# Minimum direct gap, ionisation energy and electron affinity of films with (110) faces

This table gives calculated values of minimum direct gap, ionisation energy and electron affinity for 14 films with (110) faces. The calculations were done with PBE in VASP 6.6.1. These calculations start from crystal structures that had been relaxed with another method, namely LDA.

| crystal | crystal structure | film | minimum direct gap (eV) | ionisation energy (eV) | electron affinity (eV) |
|---|---|---|---|---|---|
| NbBO4(110) | I4_1/amd | 8.7 Å | 2.84 | 7.827 | 5.0 |
| MgV2O6(110) | C2/m | 12.7 Å | 2.55 | 7.257 | 4.7 |
| Ta2O5(110) | Cmmm | 11.0 Å | 2.91 | 6.461 | 4.0 |
| Ga2S3(110) | Imm2 | 13.7 Å | 2.48 | 6.403 | 4.1 |
| AgGaS2(110) | I-42d | 5.9 Å | 1.75 | 5.967 | 4.2 |
| AlN(110) | zinc blende | 18.5 Å | 2.93 | 5.592 | 2.7 |
| MgO(110) | – | 8 Å, Mg at the surface | 3.13 | 5.397 | 2.5 |
| Mg3Cd2O5(110) | – | 8 Å, Cd at the surface | 1.00 | 5.227 | 4.3 |
| Na2S(110) | antifluorite | 15.8 Å | 2.48 | 4.602 | 2.2 |
| InCuTe2(110) | I-42d | 8.7 Å | 0.85 | 4.595 | 3.8 |
| PbTe(110) | rock salt | 4.5 Å | 1.18 | 4.575 | 3.5 |
| Ge(110) | I4/mmm | 12.2 Å, H-capped | 0.58 | 4.385 | 3.8 |
| K2Se3(110) | Cmc2_1 | 17.9 Å | 0.87 | 4.221 | 3.4 |
| SnPb2TeSe2(110) | I4/mmm | 9.2 Å | 0.26 | 3.933 | 3.7 |

The largest minimum direct gap in this table is that of MgO(110), 3.13 eV, while the smallest is that of SnPb2TeSe2(110), 0.26 eV. Broadly speaking, where the minimum direct gap is larger, the ionisation energy is higher as well. Not every pair follows this. The ionisation energy of MgO(110) (5.397 eV) is lower than that of MgV2O6(110) (7.257 eV), even though MgO(110) has a larger minimum direct gap, 3.13 eV against 2.55 eV. Splitting the table in two is useful here: the 3 crystals that contain tellurium average 0.76 eV in minimum direct gap, and the others average 2.14 eV.